Minimum direct gaps for crystals that contain zinc

Using SIESTA with PBE+U, we calculated the minimum direct gaps of 6 crystals that contain zinc, and the results are collected in the table. Before the calculations, each structure was relaxed with PBEsol. Mean atomic mass is not a calculated result but follows from the chemical formula.

| crystal | structure | mean atomic mass (u) | minimum direct gap (eV) |
|---|---|---|---|
| La2TiZnO6 | Fm-3m | 48.71 | 2.98 |
| La2HfZnO6 | Fm-3m | 61.77 | 2.43 |
| V2Zn2O7 | C2/m | 31.33 | 2.42 |
| MgZnCo4O8 | F-43m | 32.39 | 1.94 |
| MgZnRh4O8 | F-43m | 44.95 | 0.90 |
| MgZnIr4O8 | F-43m | 70.47 | 0.83 |

La2TiZnO6 has the largest minimum direct gap in the table, at 2.98 eV, and MgZnIr4O8 the smallest, at 0.83 eV. No clear relation between minimum direct gap and mean atomic mass appears in this table. Along the series MgZnCo4O8 1.94 eV, MgZnRh4O8 0.90 eV, MgZnIr4O8 0.83 eV, only one element changes, moving down its group, and the minimum direct gap falls at each step.